# Crystals that contain palladium: degree of spin polarisation near the Fermi level, Fermi velocity and net spin moment per atom

In this exercise we look at 11 crystals that contain palladium. For each one, the degree of spin polarisation near the Fermi level, Fermi velocity and net spin moment per atom were calculated with LDA, using FLEUR. Keep in mind that the geometries come from an earlier relaxation with PBEsol.

| crystal | degree of spin polarisation (%) | mean Fermi velocity (×10⁵ m/s) | net moment per atom (μB) |
|---|---|---|---|
| MnFePdPt (P4mm) | 27.1 | 3.5 | 1.8 |
| Fe2PdPt (Pmmm) | 39.5 | 4.2 | 1.6 |
| Co2Pd (CdI2 type) | 57.5 | 3.7 | 1.2 |
| FeCoCuPd (Pmmm) | 60.2 | 2.9 | 1.2 |
| MnPd3 (Cu3Au type) | 13.6 | 2.8 | 1.1 |
| MnNiPdPt (Pmmm) | 18.8 | 2.8 | 1.0 |
| FePdPt2 (P4/mmm) | 41.2 | 2.8 | 1.0 |
| MnNiPd2 (Pmm2) | 25.5 | 2.2 | 1.0 |
| CoNiPd (P3m1) | 69.9 | 3.0 | 0.9 |
| CoPd3 (P4/mmm) | 50.0 | 2.0 | 0.7 |
| NiPd (P-3m1) | 71.6 | 2.0 | 0.5 |

The mean Fermi velocity is 3.4 ×10⁵ m/s for the 4 crystals that contain iron and 2.6 ×10⁵ m/s for those that do not. As a rule, net spin moment per atom and Fermi velocity move together in this table. A larger net spin moment per atom tends to come with a higher Fermi velocity, though not in every case. A departure from this is found for MnPd3 and CoNiPd. Although the net spin moment per atom of MnPd3 is larger (1.1 μB versus 0.9 μB), its Fermi velocity is lower (2.8 ×10⁵ m/s versus 3.0 ×10⁵ m/s).